## Calculated band gaps, crystals of space group C2/m that contain oxygen

We calculate band gaps for 7 crystals of space group C2/m that contain oxygen with PBEsol, running ABINIT, and list the results below. Unlike the other columns, the mean atomic mass is read off the formula rather than computed.

| crystal | mean atomic mass (u) | band gap (eV) |
|---|---|---|
| BaBiO3 | 78.9 | 0.00 |
| HfTi3O8 | 37.5 | 1.95 |
| WSi2GeO8 | 36.7 | 0.00 |
| BaMoP2O8 | 35.3 | 0.00 |
| Al2Ga2SnO8 | 33.9 | 2.71 |
| Al2Ga2GeO8 | 30.3 | 3.02 |
| Al2Ga2SiO8 | 26.9 | 3.33 |

The band gap and the mean atomic mass tend to move in opposite directions: a larger band gap usually comes with a lower mean atomic mass. Compare HfTi3O8 with BaMoP2O8: the band gap of HfTi3O8 is larger (1.95 eV against 0.00 eV), and still its mean atomic mass is higher, at 37.5 u against 35.3 u.

For the 3 entries that contain gallium, the mean band gap comes to 3.02 eV. The other entries give 0.49 eV. Down one group of the periodic table the band gap decreases step by step: Al2Ga2SiO8 3.33 eV, Al2Ga2GeO8 3.02 eV, Al2Ga2SnO8 2.71 eV.